# Elastic constant C44 and formation energy of selected crystals of three elements

Calculated values of elastic constant C44 and formation energy are tabulated for 16 crystals of three elements. The method is SevenNet-0 and the program SevenNet 0.13.0.

```json
[
  {"crystal": "SrReF6", "structure": "R-3m", "C44 (GPa)": 2, "formation energy (eV/atom)": -2.6802},
  {"crystal": "Ni2AuSn3", "structure": "P6_3/mmc", "C44 (GPa)": 32, "formation energy (eV/atom)": -0.2674},
  {"crystal": "Co3NiCu", "structure": "R3m", "C44 (GPa)": 36, "formation energy (eV/atom)": 0.0516},
  {"crystal": "GaCuO2", "structure": "R3m", "C44 (GPa)": 17, "formation energy (eV/atom)": -1.0884},
  {"crystal": "In2SbP", "structure": "R3m", "C44 (GPa)": 10, "formation energy (eV/atom)": -0.1211},
  {"crystal": "GaInSe3", "structure": "R3c", "C44 (GPa)": 0, "formation energy (eV/atom)": -0.4137},
  {"crystal": "Al2NiPt", "structure": "I4/mmm", "C44 (GPa)": 39, "formation energy (eV/atom)": -0.8266},
  {"crystal": "CsTlF3", "structure": "cubic perovskite", "C44 (GPa)": 13, "formation energy (eV/atom)": -2.1887},
  {"crystal": "ScTaC2", "structure": "R-3m", "C44 (GPa)": 151, "formation energy (eV/atom)": -0.7574},
  {"crystal": "GaCuO2", "structure": "P3m1", "C44 (GPa)": 13, "formation energy (eV/atom)": -1.0769},
  {"crystal": "BeNiPt2", "structure": "P4/mmm", "C44 (GPa)": 82, "formation energy (eV/atom)": -0.4164},
  {"crystal": "Ce2AsO2", "structure": "I4/mmm", "C44 (GPa)": 18, "formation energy (eV/atom)": -2.7160},
  {"crystal": "TiCu2Pt", "structure": "F-43m", "C44 (GPa)": 40, "formation energy (eV/atom)": -0.4570},
  {"crystal": "CoNiPt", "structure": "P4/nmm", "C44 (GPa)": 94, "formation energy (eV/atom)": 0.0406},
  {"crystal": "YAlN2", "structure": "P4/mmm", "C44 (GPa)": 104, "formation energy (eV/atom)": -1.0949},
  {"crystal": "HfSi3C4", "structure": "P3m1", "C44 (GPa)": 36, "formation energy (eV/atom)": -0.2165}
]
```

At 151 GPa, the elastic constant C44 of ScTaC2 is the highest in the table. That of GaInSe3, 0 GPa, is the lowest. Across this table, the formation energy gives no clear guide to the elastic constant C44.